The table below collects the calculated formation energy, band gap and effective hole mass of 11 crystals of space group C2/m, obtained with r2SCAN in VASP. The mean atomic mass is given by the chemical formula alone and was not calculated.

| crystal | mean atomic mass (u) | formation energy (eV/atom) | band gap (eV) | hole mass (mₑ) |
|---|---|---|---|---|
| Bi4PIO4 | 106 | -0.9116 | 0.7 | 0.726 |
| YSc2AlN4 | 33 | -1.8032 | 0.8 | 0.420 |
| YSc8Ga2InN12 | 36 | -1.6050 | 0.8 | 0.400 |
| TlAu3S2 | 143 | -0.1172 | 0.9 | 0.747 |
| Mg3Te2Se | 68 | -1.1120 | 1.0 | 0.362 |
| Y3ScGa2N6 | 45 | -1.3169 | 1.4 | 0.495 |
| Pb2TeO5 | 78 | -1.1801 | 2.0 | 1.480 |
| Ba2CuAg3O4 | 73 | -1.3709 | 2.0 | 0.844 |
| LaAl2Cu3O6 | 40 | -2.2571 | 2.2 | 2.089 |
| Zn2As2O7 | 36 | -1.4971 | 2.7 | 1.584 |
| Ga4GeO8 | 37 | -2.0507 | 3.0 | 3.186 |

- Crystals with a larger band gap mostly have a larger effective hole mass as well.
- An exception appears with Mg3Te2Se and Bi4PIO4. Although Mg3Te2Se has the larger band gap (1.0 eV against 0.7 eV), its effective hole mass of 0.362 mₑ is smaller than the 0.726 mₑ of Bi4PIO4.
- Splitting the table, the 6 crystals that contain oxygen average 1.651 mₑ in effective hole mass, and the rest 0.485 mₑ.